This section turns to 11 crystals of space group R3m, whose density and volume per atom were computed with PBE as implemented in VASP 6.6.1 and are listed in the table that follows. The mean atomic mass listed in the table is not a result of the calculations but follows directly from the chemical formula.

```
crystal  density (g/cm³)  volume per atom (Å³)  mean atomic mass (u)
PbF2                 7.5                  18.0                    82
MgZrH4               3.5                   9.6                    20
SiB2                 2.6                  10.7                    17
RbTlS                4.8                  37.2                   107
SnBrCl3              3.3                  30.8                    61
CaB2                 2.6                  13.1                    21
LaTe4                5.4                  39.6                   130
Bi7Sb                9.1                  36.3                   198
GeSnP6               3.9                  20.1                    47
CdS                  4.6                  26.1                    72
Al3SiNO              3.2                  12.0                    23
```

As a rough tendency, rather than a strict rule, the volume per atom is larger for those crystals whose mean atomic mass is higher. PbF2 runs against this tendency: its mean atomic mass of 82 u is higher than that of SnBrCl3 (61 u), yet its volume per atom, 18.0 Å³, is smaller than the 30.8 Å³ found for SnBrCl3. Of all the crystals listed, LaTe4 shows the largest volume per atom (39.6 Å³), while the smallest volume per atom belongs to MgZrH4 (9.6 Å³).